The table below lists the density of states near the Fermi level and work function of 11 films that contain silicon. I calculate all values with PBEsol in SIESTA. For the structures, I rely on relaxations done with PBE before the present calculations.

```
crystal       crystal structure    film  DOS within 0.2 eV of the Fermi level (states/eV per atom)  work function (eV)
TiSi(010)                  Cmmm  16.8 Å                                                        0.7                3.39
ZrTiSi2(100)             Pmn2_1   7.5 Å                                                        0.6                3.55
TiSi2(001)                 Fddd   4.3 Å                                                        0.8                3.77
HfTiSi2(010)             P2_1/m   5.6 Å                                                        0.5                3.80
NiPdSi2(010)             Pmc2_1  11.9 Å                                                        0.5                4.25
WMoSi4(100)                Cmmm   9.1 Å                                                        0.5                4.26
NbSi2(100)               I4/mmm   8.2 Å                                                        0.5                4.26
WSi2(110)                I4/mmm  11.4 Å                                                        0.5                4.31
NiSi(100)                  Pnma   7.7 Å                                                        0.5                4.70
RhSi(010)                P2_1/c   4.6 Å                                                        0.4                4.77
SiC(10-10)            NiAs type   9.9 Å                                                        0.4                5.94
```

The density of states near the Fermi level and the work function mostly run against each other. A higher density of states near the Fermi level usually comes with a smaller work function. Against this tendency, TiSi2(001) has a higher density of states near the Fermi level than TiSi(010) (0.8 states/eV per atom against 0.7 states/eV per atom) and yet a larger work function (3.77 eV against 3.39 eV). TiSi(010) has the smallest work function, 3.39 eV, and SiC(10-10) the largest, 5.94 eV.